We look at 13 crystals of space group I4/mmm that contain arsenic in this table. The lattice parameter a and density were calculated with PBE, using SIESTA.

| crystal | a (Å) | density (g/cm³) |
|---|---|---|
| Sr4As2O | 4.8849 | 4.4 |
| Zr4As4C | 4.6751 | 4.7 |
| YSc2InAs4 | 5.6685 | 5.4 |
| BaZn2As2 | 4.1632 | 5.9 |
| SrFe2As2 | 3.9909 | 6.3 |
| SrNi2As2 | 4.1694 | 6.3 |
| AgAs2 | 4.0369 | 6.5 |
| BaNi2As2 | 4.1702 | 6.6 |
| SrPd2As2 | 4.4668 | 7.2 |
| BaRu2As2 | 4.2196 | 7.4 |
| BaPd2As2 | 4.5560 | 7.5 |
| LaPd2As2 | 4.3775 | 8.2 |
| LaRu2As2 | 4.2364 | 8.4 |

The lattice parameter a spans a range from 3.9909 Å for SrFe2As2 to 5.6685 Å for YSc2InAs4. There is no clear link between the lattice parameter a and the density here. A similar lattice parameter a does not mean a similar density. BaNi2As2 and LaRu2As2 show this: 4.1702 Å and 4.2364 Å for the lattice parameter a, but 6.6 g/cm³ and 8.4 g/cm³ for the density.